## Calculated volumes per atom of crystals of space group P3_221

We calculated the volumes per atom of 7 crystals of space group P3_221 with PBE+D3(BJ), running the unnamed code, and the values are set out in the table below. No calculation was needed for the mean atomic mass, which was obtained from the formula of each crystal.

| crystal | volume per atom (Å³) | mean atomic mass (u) |
|---|---|---|
| SiO2 | 12.6 | 20.0 |
| ZnS | 17.5 | 48.7 |
| S | 23.5 | 32.1 |
| HgS | 23.8 | 116.3 |
| Se | 24.5 | 79.0 |
| HgTe | 30.2 | 164.1 |
| Te | 32.1 | 127.6 |

As a tendency, the mean atomic mass increased along with the volume per atom across the table. An exception was found in S and ZnS. Although the volume per atom was larger for S (23.5 Å³) than for ZnS (17.5 Å³), the mean atomic mass of S was lower: 32.1 u against 48.7 u. Although S and HgS hardly differed in volume per atom (23.5 Å³ against 23.8 Å³), they differed clearly in mean atomic mass, which was 32.1 u for S and 116.3 u for HgS.